### Computed change in volume per atom and distance to the site's neighbours of selected point defects in crystals that contain aluminium

The change in volume per atom and distance to the site's neighbours shown for the following 7 point defects in crystals that contain aluminium were obtained by calculation, with PBEsol as the method and CP2K 2026.2 as the code.

```
crystal    crystal structure                      defect  change in volume (%)  mean distance to neighbours (Å)
Al2PN                    R3m                    12.5% Si                -1.665                           1.8341
GaAl3N4                 P3m1  Ge-doped, cell of 32 atoms                 1.261                           1.9771
Al2Rh           antifluorite  Ni-doped, cell of 24 atoms                -1.212                           2.4694
AlAgS2                  P3m1                      25% Ge                 1.962                           2.5240
AlIn2AsP2               P3m1  Si-doped, cell of 24 atoms                -0.607                           2.5546
AlInSbAs                P3m1  Ge-doped, cell of 36 atoms                 0.481                           2.6812
CaAl2            cubic Laves                      25% Zr                -5.397                           3.2431
```

The largest change in volume per atom in the table belongs to AlAgS2 with 25% Ge, at 1.962 %, and the smallest to CaAl2 with 25% Zr, at -5.397 %. The distance to the site's neighbours does not follow the change in volume per atom in any clear way across this set.